The table lists the band gap on the k-point mesh and net spin moment per atom of 18 crystals that contain manganese, calculated with r2SCAN in VASP. Before these calculations, the crystal structures were relaxed with PBE+U. A gap below 0.1 eV counts as zero. Unlike the other columns, the mean atomic mass was fixed by the formula alone.

```json
[
  {"crystal": "MnAg6O4 (P4_2/nmc)", "gap on the k-point mesh (eV)": 0.00, "net moment per atom (μB)": 0.000, "mean atomic mass (u)": 70},
  {"crystal": "MnNi2O4 (spinel)", "gap on the k-point mesh (eV)": 0.00, "net moment per atom (μB)": 1.000, "mean atomic mass (u)": 34},
  {"crystal": "Li3Mn2Ni2O8 (P-1)", "gap on the k-point mesh (eV)": 0.00, "net moment per atom (μB)": 0.600, "mean atomic mass (u)": 25},
  {"crystal": "V8Mn3NiO16 (Cm)", "gap on the k-point mesh (eV)": 0.00, "net moment per atom (μB)": 0.106, "mean atomic mass (u)": 32},
  {"crystal": "Mn2Ir2O7 (Fd-3m)", "gap on the k-point mesh (eV)": 0.00, "net moment per atom (μB)": 0.546, "mean atomic mass (u)": 55},
  {"crystal": "Sr4LaMn5O15 (C2/m)", "gap on the k-point mesh (eV)": 0.00, "net moment per atom (μB)": 0.640, "mean atomic mass (u)": 40},
  {"crystal": "Sr5Mn2InO10 (I4/mmm)", "gap on the k-point mesh (eV)": 0.00, "net moment per atom (μB)": 0.389, "mean atomic mass (u)": 46},
  {"crystal": "Mn6MoO12 (R-3)", "gap on the k-point mesh (eV)": 0.00, "net moment per atom (μB)": 1.263, "mean atomic mass (u)": 33},
  {"crystal": "MnCo4O5 (P3m1)", "gap on the k-point mesh (eV)": 0.12, "net moment per atom (μB)": 0.200, "mean atomic mass (u)": 37},
  {"crystal": "Cs2KMn2F9 (P6_3/mmc)", "gap on the k-point mesh (eV)": 0.16, "net moment per atom (μB)": 0.571, "mean atomic mass (u)": 42},
  {"crystal": "BaMn3O4 (R-3c)", "gap on the k-point mesh (eV)": 0.52, "net moment per atom (μB)": 0.000, "mean atomic mass (u)": 46},
  {"crystal": "BaMn2Al2O6 (I-42m)", "gap on the k-point mesh (eV)": 0.69, "net moment per atom (μB)": 0.000, "mean atomic mass (u)": 36},
  {"crystal": "Li2Mn3O6 (P-1)", "gap on the k-point mesh (eV)": 0.97, "net moment per atom (μB)": 0.000, "mean atomic mass (u)": 25},
  {"crystal": "NaMnSbO4 (P4_322)", "gap on the k-point mesh (eV)": 1.26, "net moment per atom (μB)": 0.000, "mean atomic mass (u)": 38},
  {"crystal": "Lu2MnNiO6 (P2_1/c)", "gap on the k-point mesh (eV)": 1.84, "net moment per atom (μB)": 0.500, "mean atomic mass (u)": 56},
  {"crystal": "Ba3MnHgO6 (R-3c)", "gap on the k-point mesh (eV)": 2.07, "net moment per atom (μB)": 0.000, "mean atomic mass (u)": 69},
  {"crystal": "Sr2ZrMnO6 (Fm-3m)", "gap on the k-point mesh (eV)": 2.48, "net moment per atom (μB)": 0.000, "mean atomic mass (u)": 42},
  {"crystal": "RbMnAlF6 (Imma)", "gap on the k-point mesh (eV)": 3.60, "net moment per atom (μB)": 0.000, "mean atomic mass (u)": 31}
]
```

As a tendency, crystals with a larger band gap on the k-point mesh showed a smaller net spin moment per atom. One exception was Lu2MnNiO6: its band gap on the k-point mesh was larger than that of MnAg6O4 (1.84 eV against 0.00 eV), yet its net spin moment per atom was larger (0.500 μB against 0.000 μB). The mean net spin moment per atom was 0.000 μB for the 3 crystals that contain barium, against 0.388 μB for the rest.